Computed Poisson's ratio, mean nearest-neighbour distance and Debye temperature of selected crystals that contain indium

Listed below are the calculated Poisson's ratio, mean nearest-neighbour distance and Debye temperature of 9 crystals that contain indium. The calculations were done with SevenNet-l3i5+D3(BJ) in SevenNet.

| crystal | structure | Poisson's ratio | mean nearest-neighbour distance (Å) | elastic Debye temperature (K) |
|---|---|---|---|---|
| AlInO3 | Imma | 0.26 | 1.945 | 618.5 |
| Al3InO6 | R3 | 0.27 | 1.900 | 730.6 |
| AlInO3 | R3m | 0.31 | 1.946 | 567.7 |
| AlInO3 | R32 | 0.31 | 1.979 | 581.7 |
| ScIn3O6 | R-3 | 0.33 | 2.115 | 450.6 |
| YInO3 | R32 | 0.33 | 2.189 | 422.6 |
| Na2InH4BrO4 | P4/nmm | 0.33 | 1.426 | 280.8 |
| HfIn2SiO7 | Cm | 0.34 | 1.839 | 357.8 |
| AlInCu2O4 | Imm2 | 0.35 | 1.897 | 440.5 |

The Poisson's ratio ranges from 0.26 for AlInO3 (Imma) to 0.35 for AlInCu2O4. Looking down the table, one sees that the Poisson's ratio mostly runs opposite to the Debye temperature: crystals with a higher Debye temperature usually have a lower Poisson's ratio.

AlInCu2O4 is an exception to this trend: its Debye temperature is higher than that of Na2InH4BrO4 (440.5 K against 280.8 K), yet its Poisson's ratio is higher (0.35 against 0.33). Averaged over the 5 crystals that contain aluminium, the Poisson's ratio is 0.30. For the others, the mean is 0.33.